For 11 crystals that contain antimony, the table gives the density and maximum zone-centre phonon frequency without LO shift that UPET yields at the PET-OMAD-S level. The column for mean atomic mass follows directly from each formula and involves no calculation of the crystal.

```
crystal            density (g/cm³)  mean atomic mass (u)  max. phonon at Γ, no LO shift (cm⁻¹)
Ga2In2SbP3 (Amm2)              4.9                 72.97                                323.48
SrZnSbF (P4/nmm)               5.8                 73.44                                253.83
GaSb3As3P (R3m)                4.6                 86.34                                380.31
ScGaSb2 (P3m1)                 4.7                 89.55                                240.50
In6Sb2As3P (Cm)                6.7                 99.02                                293.09
CaZn2BiSb (Pmmm)               5.9                100.32                                262.26
Cu3AuSb4 (P2/m)                9.1                109.33                                222.87
Cs4Sb3Br3 (Cm)                 4.2                113.66                                217.76
SrHfSb2Te2 (P4mm)              7.7                127.47                                150.91
AuSb2 (fluorite)               9.4                146.83                                102.53
Au5Sb (R32)                   16.9                184.44                                129.17
```

The maximum zone-centre phonon frequency without LO shift reaches its maximum for GaSb3As3P (380.31 cm⁻¹) and its minimum for AuSb2 (102.53 cm⁻¹). Where the maximum zone-centre phonon frequency without LO shift is higher, the mean atomic mass is usually lower. One exception involves In6Sb2As3P and SrZnSbF. The maximum zone-centre phonon frequency without LO shift of In6Sb2As3P is higher (293.09 cm⁻¹ against 253.83 cm⁻¹), but its mean atomic mass is higher (99.02 u against 73.44 u). Splitting the table, we find a mean maximum zone-centre phonon frequency without LO shift of 332.29 cm⁻¹ for the 3 crystals that contain phosphorus and of 197.48 cm⁻¹ for all others.

Calculations of this kind do not show whether all of these crystals can be made, and some of them exist only on paper.